# A table of density and volume per atom for crystals of three elements

The table lists the calculated density and volume per atom of 11 crystals of three elements, obtained at the PBEsol level with VASP 6.6.1. The column of mean atomic masses derived from the formulas, not from the calculations.

```
crystal,structure,mean atomic mass (u),density (g/cm³),volume per atom (Å³)
Si6GeSn,P3m1,44.98,3.40,22.00
FeCo8S8,Fm-3m,46.11,5.86,13.07
Zr3HfO8,Pm-3m,48.35,7.46,10.77
ReW3O12,P4/mmm,58.11,7.04,13.70
Ta2Al9W,Fmmm,65.71,7.11,15.34
Y3GaC,Pm-3m,69.69,5.21,22.20
ZrNbGe2,Immm,82.35,7.81,17.51
In5Bi2P3,I-4m2,108.50,6.02,29.92
CdPbSe2,P4/mmm,119.39,7.79,25.43
Sb4Te5Se,C2/m,120.40,6.53,30.62
LaAuSi,P6_3mc,121.32,8.93,22.57
```

The largest volume per atom belonged to Sb4Te5Se (30.62 Å³), the smallest to Zr3HfO8 (10.77 Å³). Where the volume per atom was larger, the mean atomic mass was usually higher too. A counterexample came from Si6GeSn and ReW3O12: with 22.00 Å³ the volume per atom of Si6GeSn was larger than the 13.70 Å³ of ReW3O12, but its mean atomic mass of 44.98 u was lower than 58.11 u. A similar departure appeared when In5Bi2P3 was set beside LaAuSi. Although the volume per atom of In5Bi2P3 was larger, at 29.92 Å³ to 22.57 Å³, its mean atomic mass was lower, at 108.50 u against 121.32 u.